Calculations with PBEsol in FLEUR MaX-R8.1 provided the band gaps of 13 crystals that contain lithium, which are listed in the table below. Structural relaxation preceded these calculations and was performed with r2SCAN. The mean atomic mass requires no calculation, since it is determined by the formula alone.

| crystal | mean atomic mass (u) | band gap (eV) |
|---|---|---|
| LiAu5 (F-43m) | 165.3 | 0.0 |
| LiAuSn2 (P-3m1) | 110.3 | 0.0 |
| LiIn3 (Cu3Au type) | 87.8 | 0.0 |
| LiIn2Ag (P4/mmm) | 86.1 | 0.0 |
| LiSbS2 (I4_1/amd) | 48.2 | 0.0 |
| NaLi2Sb (Heusler) | 39.7 | 0.7 |
| Li13Sn5 (P-3m1) | 38.0 | 0.0 |
| LiCoO2 (R-3m) | 24.5 | 1.0 |
| LiCl (NiAs type) | 21.2 | 5.1 |
| Li2MnN2 (P-3m1) | 19.4 | 0.3 |
| Li5NCl2 (R-3m) | 15.0 | 2.0 |
| Li3ClO (Pm-3m) | 14.5 | 4.8 |
| LiF (CsCl type) | 13.0 | 7.9 |

The table shows a tendency for the band gap to be smaller in crystals whose mean atomic mass is higher. The trend does not hold for LiCoO2 and Li2MnN2. Although the mean atomic mass of LiCoO2 is higher, at 24.5 u compared with 19.4 u, its band gap is larger: 1.0 eV against 0.3 eV. Likewise, LiCl has a higher mean atomic mass than Li5NCl2 (21.2 u versus 15.0 u), while its band gap is larger, at 5.1 eV against 2.0 eV. The 3 crystals that contain chlorine have a mean band gap of 4.0 eV, while the others average 1.0 eV.